# Calculated density of states near the Fermi level, density and volume per atom of crystals of space group I-4m2

Using SIESTA 5.4.2 with PBE, I obtained the density of states near the Fermi level, density and volume per atom of 6 crystals of space group I-4m2, listed in the table below. Note on the mean atomic mass: it follows from the formula and does not depend on the calculations.

| crystal | mean atomic mass (u) | DOS within 0.2 eV of the Fermi level (states/eV per atom) | density (g/cm³) | volume per atom (Å³) |
|---|---|---|---|---|
| CsFeNiAs2 | 79 | 0.51 | 5.9 | 22.2 |
| TiIrO4 | 51 | 0.60 | 6.9 | 12.3 |
| VMoC | 53 | 0.74 | 7.3 | 12.0 |
| TiPtRuSi2 | 80 | 0.54 | 8.6 | 15.4 |
| ZrPtRuSi2 | 89 | 0.39 | 9.3 | 15.9 |
| HfPtRuSi2 | 106 | 0.37 | 11.2 | 15.7 |

The volume per atom ranges from 12.0 Å³ for VMoC to 22.2 Å³ for CsFeNiAs2. The volume per atom and the density of states near the Fermi level mostly move in opposite directions in this table: a larger volume per atom usually goes with a lower density of states near the Fermi level. This does not hold for CsFeNiAs2 and HfPtRuSi2. Although the volume per atom of CsFeNiAs2 is larger (22.2 Å³ compared with 15.7 Å³), its density of states near the Fermi level of 0.51 states/eV per atom is higher than the 0.37 states/eV per atom of HfPtRuSi2. Replacing one element by the elements below it in the same group does not change the volume per atom in one direction, as the series TiPtRuSi2 15.4 Å³, ZrPtRuSi2 15.9 Å³, HfPtRuSi2 15.7 Å³ shows.